### Table of crystals that contain zinc: volume per atom, static permittivity and electronic permittivity

With r2SCAN in the unnamed plane-wave code, the volume per atom, static permittivity and electronic permittivity were calculated for 7 crystals that contain zinc. The results are listed in the table. The column of mean atomic mass comes from the formula, not from the calculations.

| crystal | structure | volume per atom (Å³) | static relative permittivity | mean atomic mass (u) | electronic relative permittivity |
|---|---|---|---|---|---|
| Mg2ZnHgTe3S | Cm | 29.9 | 11.2 | 91.2 | 6.74 |
| Zn2SeS | I-42d | 21.1 | 9.0 | 60.4 | 5.91 |
| Zn4SeS3 | P-43m | 20.3 | 8.8 | 54.6 | 5.67 |
| Zn2AlAgSO3 | Cm | 13.8 | 9.7 | 43.2 | 4.76 |
| Zn4Si3GeN8 | P1 | 11.1 | 9.2 | 33.2 | 4.77 |
| ZnSiN2 | P2_1/c | 10.8 | 9.0 | 30.4 | 4.61 |
| Zn2CdC3N6 | C2/m | 11.4 | 15.2 | 30.3 | 4.38 |

In most cases, a higher mean atomic mass goes with a larger volume per atom. Exceptions may occur. Against this tendency, the volume per atom of Zn4Si3GeN8 (11.1 Å³) is smaller than that of Zn2CdC3N6 (11.4 Å³), although Zn4Si3GeN8 has a higher mean atomic mass (33.2 u against 30.3 u). At the top of the range in volume per atom stands Mg2ZnHgTe3S, with 29.9 Å³. At the bottom stands ZnSiN2, with 10.8 Å³.